The mean nearest-neighbour distance and work function in this table come from WC calculations in Quantum ESPRESSO and cover 12 single layers.

| crystal | mean nearest-neighbour distance (Å) | work function (eV) |
|---|---|---|
| ZrHfTiSe6 | 2.5843 | 5.25 |
| TaS2 | 2.4622 | 5.07 |
| MoSe2 | 2.5185 | 5.07 |
| CuO | 1.9268 | 4.93 |
| FeS | 2.1469 | 4.88 |
| TiTe2 | 2.7521 | 4.84 |
| VTe2 | 2.6764 | 4.60 |
| MoTe2 | 2.7146 | 4.47 |
| TaTe2 | 2.7879 | 4.43 |
| FeTe | 2.5527 | 4.42 |
| ReMoSe4 | 2.5065 | 4.33 |
| ReWSe4 | 2.5105 | 4.29 |

Of all entries, ZrHfTiSe6 has the largest work function, at 5.25 eV, and ReWSe4 has the smallest, at 4.29 eV. In this set, mean nearest-neighbour distance and work function do not seem to be related in any clear way.